Here are 9 crystals that contain zinc with their volume per atom and c-axis lattice thermal conductivity at 300 K. The values were calculated with PET-OMat-S, using UPET. Whether all of these crystals can be made is not something these calculations show. Some of them exist only on paper.

| crystal | structure | volume per atom (Å³) | c-axis lattice thermal conductivity at 300 K (W/(m K)) |
|---|---|---|---|
| Zn2Cd2Te3Se | P3m1 | 31.38 | 1.66 |
| MgZn3Te4 | P3m1 | 30.79 | 7.63 |
| CdZnS2 | P6_3mc | 23.09 | 9.37 |
| Zn2SeS | P-4m2 | 21.87 | 14.69 |
| SrZn2P2 | P-3m1 | 20.93 | 5.13 |
| MgZn3S4 | P3m1 | 20.91 | 11.06 |
| Cu2ZnSnS4 | P-42m | 20.33 | 7.51 |
| ZnF2 | rutile | 12.23 | 7.71 |
| ZnAlInO4 | R3m | 11.61 | 9.07 |

Of the crystals in the table, Zn2SeS has the highest c-axis lattice thermal conductivity at 300 K (14.69 W/(m K)) and Zn2Cd2Te3Se the lowest c-axis lattice thermal conductivity at 300 K (1.66 W/(m K)). If you sort the crystals by c-axis lattice thermal conductivity at 300 K, the volume per atom jumps around without any clear trend. If you separate out the 4 crystals that contain sulfur, their mean c-axis lattice thermal conductivity at 300 K is 10.66 W/(m K), compared with 6.24 W/(m K) for the rest.